**Table of mean nearest-neighbour distance and maximum atomic spin moment for films that contain iron**

The mean nearest-neighbour distance and maximum atomic spin moment given here for 10 films that contain iron are results of PBE calculations carried out with VASP 6.6.1.

| crystal | crystal structure | film | mean nearest-neighbour distance (Å) | max. spin moment of an atom (μB) |
|---|---|---|---|---|
| FeB(001) | Cmcm | 7.4 Å | 1.9401 | 1.8 |
| Fe2CoNi(110) | Pmmm | 6.2 Å | 2.4173 | 2.9 |
| FeNi(100) | P4/nmm | 5.0 Å | 2.4187 | 2.8 |
| FeCoPd(100) | I4mm | 7.0 Å | 2.4192 | 3.0 |
| Mn2Fe3Ni5(110) | – | 9 Å, Mn at the surface | 2.4854 | 3.8 |
| FeNi2Pt(110) | Pmmm | 8.5 Å | 2.5141 | 3.0 |
| FeSb2(010) | Pnnm | 16.3 Å | 2.5663 | 2.0 |
| FeMo2(001) | Fmmm | 12.9 Å | 2.5819 | 2.3 |
| Nb3Fe2(110) | – | 12 Å, Fe at the surface | 2.5896 | 2.5 |
| Fe2Au7(111) | – | 9 Å, Fe at the surface | 2.6511 | 3.2 |

No systematic connection between the mean nearest-neighbour distance and the maximum atomic spin moment can be made out from the values listed.